Gap between filled and empty levels and change in volume per atom of sodium-doped crystals that contain oxygen

Below are 16 sodium-doped crystals that contain oxygen, each with its gap between filled and empty levels and change in volume per atom as calculated with PBEsol in VASP 6.6.1.

```
crystal      crystal structure                      defect  gap between filled and empty levels (eV)  change in volume (%)
K3TaO8                   I-42m  Na-doped, cell of 24 atoms                                      3.00                  -3.2
K3SbO4                    P2/c  Na-doped, cell of 32 atoms                                      2.00                  -2.1
Ba2TaGaO6                Fm-3m  Na-doped, cell of 40 atoms                                      0.00                  -0.8
KLaHf2O6                 I-42m  Na-doped, cell of 40 atoms                                      4.08                  -0.5
Ba2ZrHfO6               P4/mmm  Na-doped, cell of 30 atoms                                      0.00                  -0.5
K2TaNbO6                 Fm-3m  Na-doped, cell of 40 atoms                                      1.78                  -0.4
BaSr7Ti8O24              Pm-3m  Na-doped, cell of 40 atoms                                      0.00                  -0.3
LuAgO2                    R-3m  Na-doped, cell of 28 atoms                                      2.26                   0.4
Mg5ZnO6                   Cmmm  Na-doped, cell of 48 atoms                                      0.00                   0.5
LiHf2BiO6                   R3  Na-doped, cell of 40 atoms                                      3.10                   1.0
CaTiSiO5                  C2/c  Na-doped, cell of 32 atoms                                      0.22                   1.2
Si2N2O                  Cmc2_1  Na-doped, cell of 30 atoms                                      0.00                   1.5
MgSnO3                     R-3  Na-doped, cell of 40 atoms                                      0.00                   1.7
LiTaGeO5                  C2/c  Na-doped, cell of 32 atoms                                      3.79                   2.2
MgAlInO4                   R3m  Na-doped, cell of 28 atoms                                      0.00                   2.2
LiAlO2                P4_12_12  Na-doped, cell of 32 atoms                                      4.45                   2.8
```

Knowing the change in volume per atom of a crystal in this table tells us little about its gap between filled and empty levels. Mean gap between filled and empty levels: 3.78 eV for the 3 crystals that contain lithium, 1.03 eV for all others.